Films that contain phosphorus: calculated electron affinity, ionisation energy and minimum direct gap

Calculations with PBE+D3, carried out in GPAW 26.7.0, provide the electron affinity, ionisation energy and minimum direct gap of the 14 films that contain phosphorus listed below. The geometries were taken from an earlier relaxation with PBEsol.

\begin{tabular}{lrrrrr}
\hline
crystal & crystal structure & film & electron affinity (eV) & ionisation energy (eV) & minimum direct gap (eV) \\
\hline
GaInBP3(11-20) & P3m1 & 3.7 Å & 3.848 & 5.50 & 1.65 \\
BeSiP2(11-20) & R3m & 7.2 Å & 4.815 & 5.36 & 0.93 \\
GaInP2(11-20) & R3m & 8.0 Å & 3.981 & 5.33 & 1.63 \\
GaIn2P3(11-20) & P3m1 & 4.1 Å & 3.509 & 5.38 & 2.10 \\
Ga3As2P(10-10) & P6\_3mc & 10.2 Å & 3.885 & 4.91 & 1.03 \\
Al2GaP3(010) & – & 12 Å, P at the surface & 4.310 & 5.57 & 1.79 \\
ZnGeAsP(11-20) & R3m & 3.9 Å & 4.195 & 5.37 & 1.31 \\
AlP(11-20) & wurtzite & 11.6 Å & 3.796 & 5.66 & 1.87 \\
ZnSnP2(110) & I-42d & 7.9 Å & 4.471 & 5.15 & 1.14 \\
ZnSnSbP(110) & – & 9 Å, P at the surface & 4.547 & 4.87 & 0.52 \\
AlGa2SbP2(11-20) & P3m1 & 6.0 Å & 4.760 & 4.97 & 0.23 \\
AlGa2P3(100) & I-4m2 & 3.9 Å & 3.709 & 5.74 & 2.12 \\
AlGaInP3(11-20) & P3m1 & 7.9 Å & 4.125 & 5.48 & 1.59 \\
AlGaPN(010) & Cm & 8.7 Å & 3.917 & 4.80 & 0.89 \\
\hline
\end{tabular}

The data indicate that ionisation energy and minimum direct gap tend to increase together. A higher ionisation energy is mostly accompanied by a larger minimum direct gap. One exception is GaInBP3(11-20), compared with GaIn2P3(11-20). Although the ionisation energy of GaInBP3(11-20) is higher (5.50 eV against 5.38 eV), its minimum direct gap (1.65 eV) is smaller than that of GaIn2P3(11-20) (2.10 eV). Despite closely similar values of ionisation energy (5.38 eV for GaIn2P3(11-20), 5.37 eV for ZnGeAsP(11-20)), the minimum direct gap is 2.10 eV for GaIn2P3(11-20) and 1.31 eV for ZnGeAsP(11-20). Of the crystals in the table, AlGa2P3(100) has the highest ionisation energy, at 5.74 eV, and AlGaPN(010) has the lowest, at 4.80 eV.